# Films that contain tantalum: mean nearest-neighbour distance and density of states near the Fermi level

Using CP2K with PBE, the mean nearest-neighbour distance and density of states near the Fermi level were calculated for 7 films that contain tantalum. The table below shows what came out.

| crystal | crystal structure | film | mean nearest-neighbour distance (Å) | DOS within 0.2 eV of the Fermi level (states/eV per atom) |
|---|---|---|---|---|
| TaSiGe(0001) | P3_212 | 8.9 Å | 2.5962 | 0.7 |
| TaWSi4(010) | Cmmm | 11.9 Å | 2.5805 | 0.4 |
| Ta2VC3(110) | – | 9 Å, V at the surface | 2.1059 | 0.4 |
| TaNbN(100) | P4/nmm | 6.2 Å | 2.1121 | 0.8 |
| Ta2WCN2(10-10) | – | 9 Å, C at the surface | 2.0198 | 0.5 |
| TaNb2W3(100) | – | 10 Å, Ta at the surface | 2.7091 | 1.2 |
| TaNb2Mo(010) | – | 9 Å, Ta at the surface | 2.7781 | 1.0 |

If we pick out the 3 crystals that contain niobium, their mean density of states near the Fermi level comes to 1.0 states/eV per atom. The others have a mean density of states near the Fermi level of 0.5 states/eV per atom. There is a tendency in the table: where the density of states near the Fermi level is higher, the mean nearest-neighbour distance is usually larger as well. It is a tendency, not a strict law, so some crystals may not follow it. One exception is given by Ta2WCN2(10-10) and TaWSi4(010), with values of density of states near the Fermi level of 0.5 states/eV per atom and 0.4 states/eV per atom and values of mean nearest-neighbour distance of 2.0198 Å and 2.5805 Å. Here the crystal with the higher density of states near the Fermi level, Ta2WCN2(10-10), has the smaller mean nearest-neighbour distance.